Minimum direct gap and electron affinity of sheets that contain sulfur

The table lists minimum direct gap and electron affinity for 6 sheets that contain sulfur. All values were calculated with optB88-vdW in Quantum ESPRESSO 7.5. These calculations start from structures relaxed with another method, PBE+D3(BJ).

| crystal | form | minimum direct gap (eV) | electron affinity (eV) |
|---|---|---|---|
| WMoSe2S2 | single layer | 1.7 | 4.0 |
| WS2 | turned 180°, S over S | 1.9 | 4.1 |
| MoS2 | 2 layers | 1.7 | 4.5 |
| Sb2S3 | 2 layers | 0.5 | 5.3 |
| HfS2 | 2 layers | 2.0 | 5.4 |
| SnS2 | turned 180°, S over a deeper S | 1.6 | 5.6 |

The minimum direct gap is largest for HfS2 (2.0 eV) and smallest for Sb2S3 (0.5 eV). In this table, the minimum direct gap does not follow the electron affinity in any clear way.